For 12 crystals of three elements, the maximum zone-centre phonon frequency without LO shift and elastic constant C44 were calculated with PET-OMat-S, using UPET. The values are given in the table below.

\begin{tabular}{lrrr}
\hline
crystal & structure & max. phonon at Γ, no LO shift (cm⁻¹) & C44 (GPa) \\
\hline
Ti2PN & R-3m & 503 & 133 \\
ScZr2Al & Heusler & 241 & 60 \\
TiCrN2 & P3m1 & 564 & 43 \\
Zr3Hf2Al & R32 & 292 & 43 \\
Ge2Pb3Se5 & R-3m & 166 & 42 \\
FeCu3Si4 & R3 & 329 & 35 \\
Pd4SiGe3 & R3 & 284 & 25 \\
BaClF & P4/nmm & 270 & 17 \\
HoRu2Sn2 & I4/mmm & 251 & 16 \\
Ga2BiAs & P3m1 & 221 & 12 \\
Tl3BrCl2 & P-6m2 & 149 & 7 \\
CsPbBr3 & cubic perovskite & 77 & 4 \\
\hline
\end{tabular}

As a rule, the crystals with the higher elastic constant C44 are also those with the higher maximum zone-centre phonon frequency without LO shift. An exception is found in ScZr2Al and FeCu3Si4: ScZr2Al has the higher elastic constant C44 of the two (60 GPa against 35 GPa), yet its maximum zone-centre phonon frequency without LO shift is lower than that of FeCu3Si4 (241 cm⁻¹ against 329 cm⁻¹). The tendency is also not followed by Ge2Pb3Se5 and BaClF. For Ge2Pb3Se5, the elastic constant C44 (42 GPa) is higher than for BaClF (17 GPa), but the maximum zone-centre phonon frequency without LO shift (166 cm⁻¹) is lower than for BaClF (270 cm⁻¹). The maximum zone-centre phonon frequency without LO shift ranges from 77 cm⁻¹ for CsPbBr3 to 564 cm⁻¹ for TiCrN2.